# Calculated ionisation energy and minimum direct gap for films that contain indium

Below are the ionisation energy and minimum direct gap for 14 films that contain indium. All values were calculated with HSEsol using VASP 6.6.1. The crystal structures were relaxed beforehand with PBE, a different method from the one used for these values.

```
crystal           crystal structure                    film  ionisation energy (eV)  minimum direct gap (eV)
InCuSe2(110)                  I-42d                   8.3 Å                     5.8                     1.43
InCuO2(11-20)              P6_3/mmc                   8.4 Å                     5.5                     1.44
InSb(110)               zinc blende                  14.1 Å                     5.0                     0.92
InP(110)                zinc blende                   8.4 Å                     5.7                     1.90
Ga4InAs5(100)                  Imm2                   6.2 Å                     5.5                     1.13
In3SbAsP(11-20)                P3m1                   6.6 Å                     5.4                     1.20
In2AsP(11-20)                   R3m                   8.6 Å                     5.5                     1.60
LaInCu2O4(11-20)                  –  8 Å, In at the surface                     6.1                     2.71
InN(11-20)                 wurtzite                   7.1 Å                     6.0                     1.31
Al3InSb2P2(010)                  Cm                   4.2 Å                     5.9                     2.46
InTe(100)                    I4/mcm                   8.6 Å                     5.5                     1.07
GaIn2As3(11-20)                P3m1                  10.7 Å                     5.4                     1.23
AlIn2As3(11-20)                P3m1                   6.4 Å                     5.6                     1.31
Al2InP3(11-20)                 P3m1                   8.0 Å                     6.1                     2.28
```

Averaged over the 3 crystals that contain aluminium, the ionisation energy is 5.9 eV, compared with 5.6 eV for the rest. In most cases, a crystal with a higher ionisation energy also has a larger minimum direct gap. Compare InN(11-20) with In2AsP(11-20). The ionisation energy of InN(11-20) is higher (6.0 eV against 5.5 eV), while its minimum direct gap is smaller (1.31 eV against 1.60 eV). A second exception involves InTe(100) and GaIn2As3(11-20). InTe(100) has the higher ionisation energy (5.5 eV against 5.4 eV), yet its minimum direct gap of 1.07 eV is smaller than the 1.23 eV found for GaIn2As3(11-20).